Point defects in crystals that contain selenium: computed defect formation energy and gap between filled and empty levels

Below you will find defect formation energy and gap between filled and empty levels of 16 point defects in crystals that contain selenium. The numbers come from PBEsol calculations run in Quantum ESPRESSO.

```
crystal,crystal structure,defect,defect formation energy (eV),gap between filled and empty levels (eV)
CdHgTeSe,P3m1,"Hg-on-Se antisite, cell of 36 atoms",2.5,0.000
Ge4TeSe3,R3m,"Ge vacancy (3-fold site), cell of 31 atoms",0.5,0.000
Sc2Se3,R-3,"Sc vacancy (site 2 of 3), cell of 39 atoms",7.0,0.000
K2Ag2TeSe,P4mm,"Ag interstitial, cell of 25 atoms",1.7,0.000
Bi2SeO2,I4/mmm,"Se vacancy, cell of 24 atoms",2.6,0.000
Sc2Te2Se,–,"Se vacancy, sheet, cell of 34 atoms",3.5,0.000
Zn2HgTe2Se,I-4m2,"Zn vacancy, cell of 29 atoms",2.0,0.000
Pb3SeS2,I4/mmm,"Pb vacancy (next to 2 S and 4 Se), cell of 29 atoms",2.2,0.000
InAgSe2,I-42d,"In-on-Ag antisite, cell of 32 atoms",0.7,0.000
Sn2PbTe2Se,P3m1,"Sn vacancy (next to 6 Te), cell of 23 atoms",1.0,0.000
GaCuSe2,I-42d,"Cu vacancy, cell of 31 atoms",0.4,0.000
Zn3BeSeS3,P3m1,"Zn vacancy (site 2 of 3), cell of 31 atoms",3.5,0.000
Zn3Hg3TeSe5,P3m1,"Se-on-Hg antisite (next to 4 Se), cell of 36 atoms",1.3,0.048
Cd4TeSe2S,Pm,"Cd interstitial, −1% biaxial strain in the (001) plane, cell of 33 atoms",1.6,0.246
Zn4CdTe4Se,R3m,"Te vacancy (site 3 of 4), cell of 29 atoms",3.1,0.451
SnSeS,–,"Sn vacancy (next to 2 S and 4 Se), sheet, cell of 26 atoms",3.7,0.823
```

The Sc vacancy in Sc2Se3 comes out on top for defect formation energy with 7.0 eV, while the Cu vacancy in GaCuSe2 sits at the bottom with 0.4 eV. There is no obvious pattern connecting gap between filled and empty levels with defect formation energy in the table.

Defect energies are for neutral defects, with atoms exchanged with the pure elements.